## Computed elastic constant C33, minimum optical phonon frequency and elastic constant C13 for crystals that contain lithium

The following table holds 14 crystals that contain lithium together with their elastic constant C33, minimum optical phonon frequency and elastic constant C13, all calculated by me with SevenNet-l3i5 in SevenNet 0.13.0.

<table>
<tr><th>crystal</th><th>structure</th><th>C33 (GPa)</th><th>min. optical phonon at Γ (cm⁻¹)</th><th>C13 (GPa)</th></tr>
<tr><td>LiInO</td><td>P4/mmm</td><td>295.18</td><td>127.0</td><td>25.7</td></tr>
<tr><td>LiSiBS4</td><td>I-4</td><td>66.62</td><td>122.2</td><td>36.2</td></tr>
<tr><td>LiEuO2</td><td>R-3m</td><td>165.43</td><td>101.1</td><td>32.5</td></tr>
<tr><td>Li6SeC</td><td>R-3m</td><td>129.90</td><td>96.1</td><td>10.7</td></tr>
<tr><td>Li2Sn2C3</td><td>R3m</td><td>168.85</td><td>77.6</td><td>34.1</td></tr>
<tr><td>LiTlAg2</td><td>I4/mmm</td><td>66.71</td><td>62.0</td><td>48.7</td></tr>
<tr><td>LiAg2AsO4</td><td>I-42m</td><td>109.58</td><td>56.5</td><td>30.3</td></tr>
<tr><td>Li4CuAgSb2</td><td>R3m</td><td>81.00</td><td>41.0</td><td>30.8</td></tr>
<tr><td>LiDy4MnCd2</td><td>R-3m</td><td>44.69</td><td>38.8</td><td>37.5</td></tr>
<tr><td>LiGaS2</td><td>P3m1</td><td>21.26</td><td>23.8</td><td>9.3</td></tr>
<tr><td>LiCuI2</td><td>P4/mmm</td><td>40.30</td><td>−49.1</td><td>28.7</td></tr>
<tr><td>Na3LiO2</td><td>R-3m</td><td>40.32</td><td>−86.3</td><td>25.4</td></tr>
<tr><td>LiZnB2</td><td>P-6m2</td><td>453.89</td><td>−166.7</td><td>10.5</td></tr>
<tr><td>Li2TaSbO6</td><td>P4/m</td><td>424.99</td><td>−191.4</td><td>49.0</td></tr>
</table>

No clear tendency links the minimum optical phonon frequency to the elastic constant C33 among these crystals. Among these crystals, the minimum optical phonon frequency of LiInO is highest, at 127.0 cm⁻¹, while that of Li2TaSbO6 is lowest, at −191.4 cm⁻¹. I should point out how to read the minus sign in the phonon table. A negative frequency there marks an imaginary one, which tells us that this form of the structure is not stable.